**Maximum zone-centre phonon frequency without LO shift, volume per atom, Poisson's ratio and shear modulus for a set of crystals of space group P2**

For 10 crystals of space group P2, we calculated the maximum zone-centre phonon frequency without LO shift, volume per atom, Poisson's ratio and shear modulus with PET-OMat-S, using UPET. The results are collected in the table below.

\begin{tabular}{lrrrr}
\hline
crystal & max. phonon at Γ, no LO shift (cm⁻¹) & volume per atom (Å³) & Poisson's ratio & shear modulus (GPa) \\
\hline
Cd6TeSe3S2 & 251.5 & 26.25 & 0.324 & 19.32 \\
Ti2Al5Ag & 307.9 & 16.56 & 0.361 & 29.25 \\
Ti2Al5Pt & 354.2 & 15.92 & 0.358 & 37.56 \\
Si4GeSn3 & 405.7 & 26.19 & 0.246 & 34.54 \\
MgZnMo2O8 & 813.7 & 11.29 & 0.367 & 36.83 \\
MgHgW2O8 & 829.9 & 12.70 & 0.344 & 40.37 \\
Fe2WMoO8 & 838.2 & 11.70 & 0.342 & 46.01 \\
MgCdW2O8 & 845.5 & 12.38 & 0.314 & 52.72 \\
MgZnW2O8 & 852.9 & 11.51 & 0.302 & 62.18 \\
HfV2WO8 & 854.4 & 12.96 & 0.352 & 49.96 \\
\hline
\end{tabular}

The highest shear modulus belongs to MgZnW2O8, at 62.18 GPa. The lowest belongs to Cd6TeSe3S2, at 19.32 GPa. The shear modulus and the maximum zone-centre phonon frequency without LO shift broadly follow each other in this table: where one is higher, the other is mostly higher. An example that does not fit is Ti2Al5Pt, whose shear modulus (37.56 GPa) is higher than that of Si4GeSn3 (34.54 GPa), although its maximum zone-centre phonon frequency without LO shift (354.2 cm⁻¹) is lower than that of Si4GeSn3 (405.7 cm⁻¹). With 37.56 GPa and 36.83 GPa, Ti2Al5Pt and MgZnMo2O8 are nearly equal in shear modulus, yet the maximum zone-centre phonon frequency without LO shift is 354.2 cm⁻¹ for Ti2Al5Pt and 813.7 cm⁻¹ for MgZnMo2O8. For the 5 entries that contain tungsten, the shear modulus averages 50.25 GPa. The remaining entries average 31.50 GPa. The series MgZnW2O8 62.18 GPa, MgCdW2O8 52.72 GPa, MgHgW2O8 40.37 GPa replaces one element by the next heavier member of its group, and the shear modulus drops each time.